We calculated the density and mean nearest-neighbour distance of 19 crystals of space group Pnma with SevenNet-l3i5, using SevenNet. The results are shown in the table below. Unlike the other columns, the mean atomic mass needs no calculation of this kind. We can work it out from the formula alone.

| crystal | density (g/cm³) | mean atomic mass (u) | mean nearest-neighbour distance (Å) |
|---|---|---|---|
| GaIr | 14.1 | 130.97 | 2.524 |
| TiIrSi | 10.1 | 89.39 | 2.500 |
| RuAs | 9.4 | 88.00 | 2.482 |
| MoGe2 | 8.3 | 80.40 | 2.607 |
| FeCoP | 7.5 | 48.58 | 2.189 |
| SrRuO3 | 6.2 | 47.34 | 2.117 |
| ZrVP | 6.2 | 57.71 | 2.526 |
| TiSi | 4.2 | 37.98 | 2.484 |
| LiNbGeO5 | 4.1 | 31.56 | 1.817 |
| Sc2SnO5 | 3.9 | 36.08 | 1.981 |
| GeF2 | 3.8 | 36.88 | 2.013 |
| SrCaGe | 3.6 | 66.78 | 3.156 |
| VSeO5 | 3.4 | 29.99 | 1.699 |
| Sr2Si | 3.3 | 67.78 | 3.201 |
| SrH2 | 3.3 | 29.88 | 2.468 |
| Al2SiO5 | 3.1 | 20.26 | 1.691 |
| ZrSO5 | 2.9 | 29.04 | 1.612 |
| VSO5 | 2.9 | 23.29 | 1.561 |
| TiO2 | 2.6 | 26.62 | 1.852 |

As a rule, crystals with a larger mean nearest-neighbour distance also have a higher mean atomic mass, though the rule does not hold in every case. One exception is given by ZrVP and RuAs, with values of mean nearest-neighbour distance of 2.526 Å and 2.482 Å and values of mean atomic mass of 57.71 u and 88.00 u. Here the crystal with the larger mean nearest-neighbour distance, ZrVP, has the lower mean atomic mass.